Minimum optical phonon frequency, elastic constant C13 and Young's modulus for a set of crystals of space group R3

Listed are 13 crystals of space group R3 together with their minimum optical phonon frequency, elastic constant C13 and Young's modulus. The values were calculated in the unnamed plane-wave code with PBEsol.

```
crystal        min. optical phonon at Γ (cm⁻¹)  C13 (GPa)  Young's modulus (GPa)
Sr2CaGa3Si3H3                            98.16      24.43                 106.86
ScFeBi2O6                                83.48      57.98                 114.26
ZnIn2SnO6                               109.91     101.36                 153.76
LaSc2BiO6                                95.15      70.53                 165.65
Li2TaNbO6                               143.22      75.59                 190.23
LuAlIn2O6                               130.49     106.22                 196.12
HfTiZn2O6                                98.66     135.93                 206.02
Lu2AlGaO6                               129.51     124.29                 211.79
Ni3SeO6                                 153.39     132.87                 214.52
Ru4Si3C                                 156.87     139.83                 272.65
Mg2SiGeO6                               240.03      79.80                 276.13
TaWMoAs3                                119.17     166.82                 285.43
WMoN2                                   129.28     251.68                 616.02
```

A tendency can be seen for the Young's modulus to be higher in those crystals whose elastic constant C13 is higher. One departure from this pattern concerns HfTiZn2O6 and Mg2SiGeO6. The elastic constant C13 of HfTiZn2O6 is higher (135.93 GPa against 79.80 GPa), while its Young's modulus is lower (206.02 GPa against 276.13 GPa). The highest Young's modulus in the table belongs to WMoN2 (616.02 GPa), the lowest to Sr2CaGa3Si3H3 (106.86 GPa).